Table of minimum direct gaps for 12 crystals that contain thallium. The calculations were done in GPAW with rSCAN. All geometries had been relaxed with PBEsol before this step. Mean atomic mass comes straight from the formula, not from the calculations.

| crystal | minimum direct gap (eV) | mean atomic mass (u) |
|---|---|---|
| AlTlF4 (I4/mcm) | 4.603 | 51 |
| AlTlF4 (C2/c) | 4.860 | 51 |
| AlTlF4 (P4/mmm) | 4.727 | 51 |
| AlGaTlP3 (Imm2) | 1.301 | 66 |
| GaInTl2F6 (Fm-3m) | 2.200 | 71 |
| Cs2ScTlCl6 (Fm-3m) | 3.602 | 73 |
| TlSnF3 (cubic perovskite) | 1.660 | 76 |
| InTl2BiF6 (Fm-3m) | 1.414 | 85 |
| LiTlSe2 (I-42d) | 1.204 | 92 |
| TlCuO (Cmcm) | 0.498 | 95 |
| Tl3AsS3 (R3m) | 0.989 | 112 |
| InTlSe2 (I4/mcm) | 0.788 | 119 |

AlTlF4 (C2/c) comes out with the largest minimum direct gap, 4.860 eV. The smallest minimum direct gap belongs to TlCuO, at 0.498 eV. Roughly speaking, minimum direct gap runs against mean atomic mass: a higher mean atomic mass mostly goes with a smaller minimum direct gap. Cs2ScTlCl6 and AlGaTlP3 don't fit this. The mean atomic mass of Cs2ScTlCl6 is higher (73 u vs. 66 u), but its minimum direct gap of 3.602 eV is larger than the 1.301 eV of AlGaTlP3. On average, the minimum direct gap is 3.873 eV for the 4 crystals that contain aluminium and 1.544 eV for the others.